# Calculated maximum atomic spin moment, maximum gap near the Fermi level, outward shift of the neighbours and defect formation energy for point defects in crystals that contain nitrogen

The table lists the maximum atomic spin moment, maximum gap near the Fermi level, outward shift of the neighbours and defect formation energy of 8 point defects in crystals that contain nitrogen, all calculated with PBE in VASP.

```
crystal,crystal structure,defect,max. spin moment of an atom (μB),max. gap near the Fermi level (eV),mean outward shift of neighbours (Å),defect formation energy (eV)
AlGa2N3,P6_3mc,"Ga vacancy (site 2 of 2), cell of 35 atoms",0.5,1.5,0.22,6.99
Si3Ge3N8,R3,"Si vacancy, cell of 27 atoms",0.5,1.9,0.17,9.63
Ga3AlN4,Cm,"Al vacancy (site 1 of 2), cell of 31 atoms",0.5,0.8,0.27,8.72
InAlN2,Pmc2_1,"In vacancy, cell of 31 atoms",0.4,0.7,0.17,5.58
MgSiN2,Pna2_1,"Mg vacancy, cell of 31 atoms",0.3,3.4,0.16,5.99
AlN,zinc blende,"Al-on-N antisite, cell of 32 atoms",0.3,1.9,0.40,8.51
Si5GeN8,I-4,"N vacancy (next to 3 Si), cell of 27 atoms",0.2,1.2,-0.05,4.99
Al5GaN6,P31m,"N vacancy (site 3 of 3), cell of 35 atoms",0.2,2.5,-0.03,5.19
```

A higher defect formation energy usually comes with a larger outward shift of the neighbours here, with some exceptions. Take the Si vacancy in Si3Ge3N8 and the Al-on-N antisite in AlN: the defect formation energy is higher for the Si vacancy in Si3Ge3N8 (9.63 eV against 8.51 eV), but the outward shift of the neighbours is smaller (0.17 Å against 0.40 Å). The Al-on-N antisite in AlN has the largest outward shift of the neighbours in the table, 0.40 Å, while the N vacancy in Si5GeN8 has the smallest, -0.05 Å. The defects are neutral, and their energies refer to atoms exchanged with the pure elements.